### Computed values for crystals of space group I-4m2: effective electron mass and band gap

Below are the effective electron mass and band gap of 17 crystals of space group I-4m2. None of these numbers comes from experiment. They were all calculated in SIESTA 5.4.2 at the PBEsol level.

```
crystal      electron mass (mₑ)  band gap (eV)
RbCa2AsSe                  0.25            0.3
AlGa5In2As8                0.03            0.4
Al5GaIn2As8                0.10            1.1
KAlF4                      0.58            6.4
Sc2AlInN4                  0.44            1.4
Zn5Se4S                    0.11            1.6
Hf2SiSnO8                  0.55            3.5
AlGa2Sb2P                  0.18            0.5
Cd5Te3Se2                  0.05            0.6
GaIn4As2P3                 0.03            0.3
AlGa4N5                    0.18            2.1
KInF4                      0.71            3.8
Al2GaSbAs2                 0.07            0.9
RbMg2AsSe                  0.14            0.6
B3PN2                      0.40            1.2
KGaF4                      0.67            5.1
LiZnAgS2                   0.11            0.5
```

A rough rule holds in this set. A larger effective electron mass tends to come with a larger band gap. Treat it as a tendency only. Not every pair follows the trend. For RbCa2AsSe the effective electron mass is 0.25 mₑ and the band gap is 0.3 eV. For Al2GaSbAs2 they are 0.07 mₑ and 0.9 eV. So RbCa2AsSe has the larger effective electron mass, but its band gap is smaller.

The values KAlF4 0.58 mₑ, KGaF4 0.67 mₑ, KInF4 0.71 mₑ form a clean series. Only one element changes, from group member to group member. The effective electron mass goes up at every step. Split the table in two. The 3 crystals that contain fluorine have a mean effective electron mass of 0.65 mₑ. The others have a mean of 0.19 mₑ.